The table lists the band gap and c-axis lattice thermal conductivity at 300 K of 6 crystals that contain magnesium, calculated with PBEsol in VASP 6.6.1.

| crystal | structure | band gap (eV) | c-axis lattice thermal conductivity at 300 K (W/(m K)) |
|---|---|---|---|
| KMgAs | P4/nmm | 1.20 | 2 |
| Mg2ZnS3 | P-3m1 | 1.53 | 2 |
| Mg8Se5S3 | I4/mmm | 1.95 | 6 |
| MgZn2O3 | I4/mmm | 1.49 | 10 |
| Mg2GaIn3O8 | R-3m | 1.96 | 16 |
| CaMgO2 | R-3m | 4.32 | 16 |

The band gap is largest for CaMgO2 (4.32 eV) and smallest for KMgAs (1.20 eV). As a rule, a higher c-axis lattice thermal conductivity at 300 K goes with a larger band gap in this table.

One exception: MgZn2O3 has a higher c-axis lattice thermal conductivity at 300 K than Mg2ZnS3 (10 W/(m K) against 2 W/(m K)), while its band gap is smaller (1.49 eV against 1.53 eV). Mean band gap: 2.59 eV for the 3 crystals that contain oxygen, 1.56 eV for the rest.